Work function, net spin moment per atom, density of states near the Fermi level and mean nearest-neighbour distance of films with (001) faces

Calculated work function, net spin moment per atom, density of states near the Fermi level and mean nearest-neighbour distance are given for 6 films with (001) faces. The calculations were done with PBE in VASP 6.6.1.

<table>
<tr><th>crystal</th><th>crystal structure</th><th>film</th><th>work function (eV)</th><th>net moment per atom (μB)</th><th>DOS within 0.2 eV of the Fermi level (states/eV per atom)</th><th>mean nearest-neighbour distance (Å)</th></tr>
<tr><td>Mn3Co2O5(001)</td><td>–</td><td>11 Å, Co at the surface</td><td>3.9</td><td>1.859</td><td>0.6</td><td>2.05</td></tr>
<tr><td>Co(001)</td><td>fcc</td><td>3.5 Å</td><td>4.6</td><td>1.783</td><td>1.2</td><td>2.37</td></tr>
<tr><td>Fe2NiRu2(001)</td><td>–</td><td>7 Å, Ru at the surface</td><td>4.5</td><td>1.381</td><td>1.7</td><td>2.46</td></tr>
<tr><td>Co2Cu(001)</td><td>C2/m</td><td>11.3 Å</td><td>4.5</td><td>1.127</td><td>1.0</td><td>2.43</td></tr>
<tr><td>MgNiO2(001)</td><td>–</td><td>8 Å, Mg at the surface</td><td>3.4</td><td>0.479</td><td>0.1</td><td>2.09</td></tr>
<tr><td>Ti4PtSi3(001)</td><td>–</td><td>10 Å, Pt at the surface</td><td>4.4</td><td>0.097</td><td>0.9</td><td>2.49</td></tr>
</table>

In most cases, a higher density of states near the Fermi level goes with a larger work function. Exceptions may occur. Fe2NiRu2(001) is an exception. Its density of states near the Fermi level is higher than that of Co(001) (1.7 states/eV per atom against 1.2 states/eV per atom). Yet its work function, 4.5 eV, is smaller than that of Co(001), 4.6 eV. The density of states near the Fermi level ranges from 0.1 states/eV per atom for MgNiO2(001) to 1.7 states/eV per atom for Fe2NiRu2(001).